## Density and volume per atom for a set of crystals of two elements

For 8 crystals of two elements, the table gives the density and volume per atom as calculated with PBEsol in the unnamed plane-wave code. The mean atomic mass comes from the formula alone, not from the calculations.

```
crystal,mean atomic mass (u),density (g/cm³),volume per atom (Å³)
TiBe12 (I4/mmm),12.0,2.4,8.5
BeC2 (I4/mmm),11.0,1.8,10.1
RhSb3 (Im-3),117.0,7.9,24.7
Be2C (antifluorite),10.0,2.5,6.7
Hf8Si15 (Pm),80.4,8.1,16.4
Eu2O3 (P-3m1),70.4,8.3,14.1
Fe2As (P4/nmm),62.2,8.4,12.2
SrO (zinc blende),51.8,4.1,21.2
```

The highest density belongs to Fe2As (8.4 g/cm³), the lowest density to BeC2 (1.8 g/cm³). The density and the mean atomic mass tend to rise together.

An exception: Fe2As, with a higher density than RhSb3 (8.4 g/cm³ against 7.9 g/cm³), has a mean atomic mass of 62.2 u, which is lower than the 117.0 u of RhSb3. RhSb3 has heavier atoms than Fe2As and is nevertheless less dense. Its atoms take up more room, 24.7 Å³ per atom compared with 12.2 Å³, and since density is mean atomic mass over volume per atom, this is what makes RhSb3 the less dense crystal. Of the crystals in the table, 3 contain beryllium. Their mean density is 2.2 g/cm³, against 7.4 g/cm³ for the remaining ones.